### Computed electron affinity and ionisation energy for films with (100) faces

The table below lists the electron affinity and ionisation energy of 7 films with (100) faces, all calculated with LAK in VASP 6.6.1. The atomic positions and cell shapes were relaxed in advance, using PBEsol.

```json
[
  {"crystal": "KGaF4(100)", "crystal structure": "I-4m2", "film": "7.4 Å", "electron affinity (eV)": 3.3, "ionisation energy (eV)": 9.1},
  {"crystal": "CaMnO3(100)", "crystal structure": "Pnma", "film": "5.3 Å", "electron affinity (eV)": 4.5, "ionisation energy (eV)": 5.9},
  {"crystal": "KCu3S2(100)", "crystal structure": "C2/m", "film": "13.2 Å", "electron affinity (eV)": 2.9, "ionisation energy (eV)": 3.4},
  {"crystal": "ZrHfSe4(100)", "crystal structure": "I-4m2", "film": "5.3 Å", "electron affinity (eV)": 4.8, "ionisation energy (eV)": 6.1},
  {"crystal": "ZrHfO4(100)", "crystal structure": "P2_1", "film": "10.1 Å", "electron affinity (eV)": 3.6, "ionisation energy (eV)": 7.5},
  {"crystal": "GaInS2(100)", "crystal structure": "Pmn2_1", "film": "3.8 Å", "electron affinity (eV)": 4.3, "ionisation energy (eV)": 5.9},
  {"crystal": "Al5Sb3As2(100)", "crystal structure": "I-4m2", "film": "6.3 Å", "electron affinity (eV)": 4.9, "ionisation energy (eV)": 5.0}
]
```

Of all the crystals in the table, Al5Sb3As2(100) has the largest electron affinity at 4.9 eV, while KCu3S2(100) has the smallest electron affinity at 2.9 eV. Knowing the electron affinity of a crystal here tells you little about its ionisation energy.